### Results for films with (001) faces: surface energy and density of states near the Fermi level

For 6 films with (001) faces, the surface energy and density of states near the Fermi level were calculated with PBEsol in GPAW and are given below.

<table>
<tr><th>crystal</th><th>crystal structure</th><th>film</th><th>surface energy (J/m²)</th><th>DOS within 0.2 eV of the Fermi level (states/eV per atom)</th></tr>
<tr><td>Fe3Ni2(001)</td><td>Immm</td><td>19.7 Å</td><td>2.6</td><td>0.964</td></tr>
<tr><td>Ti2WSi6(001)</td><td>C222</td><td>12.9 Å</td><td>2.2</td><td>0.612</td></tr>
<tr><td>RuO2(001)</td><td>rutile</td><td>7.7 Å</td><td>2.0</td><td>0.490</td></tr>
<tr><td>NiPd2IrGe2(001)</td><td>P-4m2</td><td>6.4 Å</td><td>1.4</td><td>0.708</td></tr>
<tr><td>ScSe(001)</td><td>rock salt</td><td>21.6 Å</td><td>0.4</td><td>0.570</td></tr>
<tr><td>ZnBeHg2(001)</td><td>P2_1</td><td>18.8 Å</td><td>0.3</td><td>0.304</td></tr>
</table>

Of all entries, the density of states near the Fermi level is highest for Fe3Ni2(001), at 0.964 states/eV per atom, and lowest for ZnBeHg2(001), at 0.304 states/eV per atom. The surface energy follows the density of states near the Fermi level in most cases: a higher density of states near the Fermi level, a higher surface energy. NiPd2IrGe2(001) has a higher density of states near the Fermi level than Ti2WSi6(001), 0.708 states/eV per atom against 0.612 states/eV per atom, but a lower surface energy, 1.4 J/m² against 2.2 J/m². This runs against the trend.